Calculated values of the volume per atom and density are reported for 10 crystals that contain oxygen. The unnamed code was used throughout, with PBE as the method. The values of the mean atomic mass follow from the formula of each crystal and are not computed quantities.

<table>
<tr><th>crystal</th><th>structure</th><th>mean atomic mass (u)</th><th>volume per atom (Å³)</th><th>density (g/cm³)</th></tr>
<tr><td>CO2</td><td>Pn-3m</td><td>15</td><td>6.0</td><td>4.03</td></tr>
<tr><td>PbO3</td><td>I4/mmm</td><td>64</td><td>11.8</td><td>8.99</td></tr>
<tr><td>Sn7O16</td><td>P2/m</td><td>47</td><td>13.3</td><td>5.90</td></tr>
<tr><td>LiTa2O5</td><td>P-62m</td><td>56</td><td>14.1</td><td>6.62</td></tr>
<tr><td>HfSi3O2</td><td>C2/m</td><td>49</td><td>14.3</td><td>5.72</td></tr>
<tr><td>In2CdO4</td><td>spinel</td><td>58</td><td>14.4</td><td>6.67</td></tr>
<tr><td>Zn4SeO3</td><td>P6/mmm</td><td>49</td><td>18.2</td><td>4.42</td></tr>
<tr><td>Bi2Te2O3</td><td>P-3m1</td><td>103</td><td>23.7</td><td>7.21</td></tr>
<tr><td>La2O</td><td>P-3m1</td><td>98</td><td>26.9</td><td>6.04</td></tr>
<tr><td>BaSr2O2</td><td>Fmmm</td><td>69</td><td>41.2</td><td>2.78</td></tr>
</table>

In most cases, the mean atomic mass is higher where the volume per atom is larger. This tendency does not hold for Zn4SeO3 and PbO3. Although Zn4SeO3 has the larger volume per atom of the two (18.2 Å³ against 11.8 Å³), its mean atomic mass, 49 u, is lower than that of PbO3, 64 u.